### Linear thermal expansion coefficient at 300 K, entropy at 298 K, lattice thermal conductivity at 300 K and longitudinal speed of sound of crystals with the antifluorite structure

This table gives 8 crystals with the antifluorite structure and their linear thermal expansion coefficient at 300 K, entropy at 298 K, lattice thermal conductivity at 300 K and longitudinal speed of sound. All values come from PBEsol calculations run in VASP.

```
crystal  linear thermal expansion at 300 K (×10⁻⁶/K)  entropy at 298 K (J/(K·mol of atoms))  lattice thermal conductivity at 300 K (W/(m K))  longitudinal speed of sound (km/s)
Ca2Si                                           13.5                                  31.86                                                7                                 6.0
Na2O                                            26.5                                  24.95                                                8                                 6.1
K2Pt                                            27.9                                  49.89                                                2                                 2.5
K2S                                             27.1                                  39.48                                                4                                 4.2
Rb2S                                            28.2                                  47.17                                                3                                 3.1
K2Se                                            27.7                                  44.38                                                3                                 3.5
K2O                                             32.3                                  34.42                                                3                                 4.5
Li2O                                            19.3                                  12.14                                               21                                 9.4
```

The longitudinal speed of sound of Li2O is 9.4 km/s. This is the highest value in the table. The longitudinal speed of sound of K2Pt is the lowest, at 2.5 km/s. The entropy at 298 K and the longitudinal speed of sound give opposite orders of the crystals, with no exception.